Outward shift of the neighbours and maximum shift of a host atom for point defects in crystals that contain nickel

Here we collect 14 point defects in crystals that contain nickel. For each one the table gives the outward shift of the neighbours and maximum shift of a host atom, calculated with MEAM using LAMMPS.

```json
[
  {"crystal": "Ni", "crystal structure": "fcc", "defect": "Ni vacancy, cell of 26 atoms", "mean outward shift of neighbours (Å)": 0.00, "max. shift of a host atom (Å)": 0.001},
  {"crystal": "Ni3Pd", "crystal structure": "Cu3Au type", "defect": "Pd-on-Ni antisite, cell of 32 atoms", "mean outward shift of neighbours (Å)": 0.03, "max. shift of a host atom (Å)": 0.035},
  {"crystal": "MnFeNi6", "crystal structure": "Fm-3m", "defect": "Fe-on-Mn antisite, cell of 32 atoms", "mean outward shift of neighbours (Å)": 0.01, "max. shift of a host atom (Å)": 0.009},
  {"crystal": "Al7Ni", "crystal structure": "C2/m", "defect": "Al-on-Ni antisite, cell of 32 atoms", "mean outward shift of neighbours (Å)": 0.05, "max. shift of a host atom (Å)": 0.168},
  {"crystal": "NiCu2", "crystal structure": "I4/mmm", "defect": "Ni vacancy, cell of 26 atoms", "mean outward shift of neighbours (Å)": 0.00, "max. shift of a host atom (Å)": 0.016},
  {"crystal": "Ni2Pt", "crystal structure": "Immm", "defect": "Pt vacancy, cell of 26 atoms", "mean outward shift of neighbours (Å)": -0.02, "max. shift of a host atom (Å)": 0.160},
  {"crystal": "FeNi3", "crystal structure": "Cu3Au type", "defect": "Ni vacancy, cell of 31 atoms", "mean outward shift of neighbours (Å)": -0.01, "max. shift of a host atom (Å)": 0.083},
  {"crystal": "MnFeCo3Ni3", "crystal structure": "R-3m", "defect": "Co-on-Fe antisite, cell of 32 atoms", "mean outward shift of neighbours (Å)": -0.01, "max. shift of a host atom (Å)": 0.014},
  {"crystal": "FeCo2Ni", "crystal structure": "P3m1", "defect": "Ni vacancy, cell of 35 atoms", "mean outward shift of neighbours (Å)": 0.00, "max. shift of a host atom (Å)": 0.022},
  {"crystal": "FeCoNi", "crystal structure": "P3m1", "defect": "Ni-on-Fe antisite, cell of 27 atoms", "mean outward shift of neighbours (Å)": -0.01, "max. shift of a host atom (Å)": 0.018},
  {"crystal": "NiPt3", "crystal structure": "Cu3Au type", "defect": "Ni-on-Pt antisite, cell of 32 atoms", "mean outward shift of neighbours (Å)": -0.03, "max. shift of a host atom (Å)": 0.034},
  {"crystal": "CoNi", "crystal structure": "R-3m", "defect": "Ni vacancy, cell of 31 atoms", "mean outward shift of neighbours (Å)": 0.01, "max. shift of a host atom (Å)": 0.016},
  {"crystal": "Al5Ni2", "crystal structure": "C2/m", "defect": "Al-on-Ni antisite, cell of 28 atoms", "mean outward shift of neighbours (Å)": 0.05, "max. shift of a host atom (Å)": 0.250},
  {"crystal": "MnCoNi6", "crystal structure": "P4/mmm", "defect": "Mn-on-Ni antisite (next to 4 Mn and 8 Ni), cell of 32 atoms", "mean outward shift of neighbours (Å)": 0.01, "max. shift of a host atom (Å)": 0.014}
]
```

The maximum shift of a host atom ranges from 0.001 Å for the Ni vacancy in Ni up to 0.250 Å for the Al-on-Ni antisite in Al5Ni2. We do not see any clear link between maximum shift of a host atom and outward shift of the neighbours for these crystals. Crystals that contain cobalt (5 of them) have a mean maximum shift of a host atom of 0.017 Å, whereas the other crystals average 0.084 Å.